# Distance to the site's neighbours and change in volume per atom for scandium-doped crystals

The table lists distance to the site's neighbours and change in volume per atom for 10 scandium-doped crystals, calculated with PBE in VASP.

| crystal | crystal structure | defect | mean distance to neighbours (Å) | change in volume (%) |
|---|---|---|---|---|
| LaHg | CsCl type | Sc-doped, cell of 32 atoms | 3.21 | -1.53 |
| Hf2Cu | I4/mmm | Sc-doped, cell of 27 atoms | 3.04 | 0.04 |
| HfCo2Si2 | I4/mmm | Sc-doped, −1.5% biaxial strain in the (001) plane, cell of 25 atoms | 2.95 | 0.09 |
| CdSnSb2 | R3m | Sc-doped, cell of 28 atoms | 2.91 | -0.48 |
| TiSi | Cmmm | Sc-doped, cell of 32 atoms | 2.82 | 1.20 |
| Sr3Ti2NbO9 | P4/mmm | Sc-doped, cell of 30 atoms | 2.75 | -1.24 |
| TiSi2 | Cmcm | Sc-doped, cell of 30 atoms | 2.72 | 1.48 |
| Zr3HfCN3 | R3m | Sc-doped, cell of 32 atoms | 2.33 | -0.26 |
| HfWO4 | Cmmm | Sc-doped, cell of 24 atoms | 2.14 | 0.70 |
| ZrNbF6 | Fm-3m | Sc-doped, cell of 32 atoms | 2.08 | -1.27 |

Between the distance to the site's neighbours and the change in volume per atom of these crystals no clear connection appears. Split by whether they contain silicon, the crystals give mean change in volume per atom values of 0.92 % (3 crystals) and -0.58 % (the rest).